### Table of elastic constant C44, shear modulus and maximum zone-centre phonon frequency without LO shift for crystals of space group R3m that contain carbon

Listed below are the elastic constant C44, shear modulus and maximum zone-centre phonon frequency without LO shift of 16 crystals of space group R3m that contain carbon. All values were calculated with PET-MAD-S 1.6 using UPET.

```json
[
  {"crystal": "TiNbC", "C44 (GPa)": 10, "shear modulus (GPa)": 33, "max. phonon at Γ, no LO shift (cm⁻¹)": 651},
  {"crystal": "AlInTeC", "C44 (GPa)": 11, "shear modulus (GPa)": 25, "max. phonon at Γ, no LO shift (cm⁻¹)": 701},
  {"crystal": "GePb5C4", "C44 (GPa)": 24, "shear modulus (GPa)": 30, "max. phonon at Γ, no LO shift (cm⁻¹)": 489},
  {"crystal": "VInC2", "C44 (GPa)": 31, "shear modulus (GPa)": 45, "max. phonon at Γ, no LO shift (cm⁻¹)": 800},
  {"crystal": "Si4Ge2SnC3", "C44 (GPa)": 45, "shear modulus (GPa)": 61, "max. phonon at Γ, no LO shift (cm⁻¹)": 847},
  {"crystal": "ZrHf2AsC", "C44 (GPa)": 59, "shear modulus (GPa)": 63, "max. phonon at Γ, no LO shift (cm⁻¹)": 499},
  {"crystal": "MoGeC2", "C44 (GPa)": 71, "shear modulus (GPa)": 86, "max. phonon at Γ, no LO shift (cm⁻¹)": 656},
  {"crystal": "TiWGeC", "C44 (GPa)": 81, "shear modulus (GPa)": 78, "max. phonon at Γ, no LO shift (cm⁻¹)": 646},
  {"crystal": "TiAlWC", "C44 (GPa)": 85, "shear modulus (GPa)": 93, "max. phonon at Γ, no LO shift (cm⁻¹)": 648},
  {"crystal": "HfTaSiC", "C44 (GPa)": 91, "shear modulus (GPa)": 78, "max. phonon at Γ, no LO shift (cm⁻¹)": 613},
  {"crystal": "TiNbAlC", "C44 (GPa)": 94, "shear modulus (GPa)": 101, "max. phonon at Γ, no LO shift (cm⁻¹)": 658},
  {"crystal": "HfTi3As3C", "C44 (GPa)": 107, "shear modulus (GPa)": 78, "max. phonon at Γ, no LO shift (cm⁻¹)": 488},
  {"crystal": "TiTa3C3", "C44 (GPa)": 113, "shear modulus (GPa)": 136, "max. phonon at Γ, no LO shift (cm⁻¹)": 692},
  {"crystal": "Si8GeSnC10", "C44 (GPa)": 133, "shear modulus (GPa)": 157, "max. phonon at Γ, no LO shift (cm⁻¹)": 925},
  {"crystal": "ZrNb4C2N3", "C44 (GPa)": 157, "shear modulus (GPa)": 117, "max. phonon at Γ, no LO shift (cm⁻¹)": 613},
  {"crystal": "TiAlCN", "C44 (GPa)": 168, "shear modulus (GPa)": 199, "max. phonon at Γ, no LO shift (cm⁻¹)": 806}
]
```

Si8GeSnC10 has the highest maximum zone-centre phonon frequency without LO shift of the table, 925 cm⁻¹, and HfTi3As3C the lowest, 488 cm⁻¹. The maximum zone-centre phonon frequency without LO shift and the shear modulus do not appear to be related in any clear way here.

A mean maximum zone-centre phonon frequency without LO shift of 533 cm⁻¹ is found for the 3 crystals that contain hafnium, compared with 702 cm⁻¹ for the rest. A similar maximum zone-centre phonon frequency without LO shift does not imply a similar shear modulus: AlInTeC and TiTa3C3 have 701 cm⁻¹ and 692 cm⁻¹ but 25 GPa and 136 GPa.